The table lists the shear modulus and elastic constant C44 of 9 crystals of two elements, calculated with PBEsol+D3(BJ) in VASP.

| crystal | structure | shear modulus (GPa) | C44 (GPa) |
|---|---|---|---|
| LuS | rock salt | 56 | 23.8 |
| LaS | rock salt | 47 | 23.0 |
| GaAs | zinc blende | 44 | 56.7 |
| AlSb | zinc blende | 29 | 37.2 |
| TlAs | zinc blende | 20 | 28.1 |
| InSe | P6_3/mmc | 18 | 12.4 |
| InTe | P6_3/mmc | 16 | 13.0 |
| MgCl2 | CdI2 type | 15 | 7.5 |
| CdSe | wurtzite | 14 | 11.6 |

The shear modulus ranges from 14 GPa for CdSe to 56 GPa for LuS. The elastic constant C44 mostly follows the shear modulus: crystals with a higher shear modulus generally show a higher elastic constant C44. The trend does not hold for LuS and GaAs. Although LuS has the higher shear modulus, 56 GPa compared with 44 GPa, its elastic constant C44 of 23.8 GPa is lower than that of GaAs, 56.7 GPa.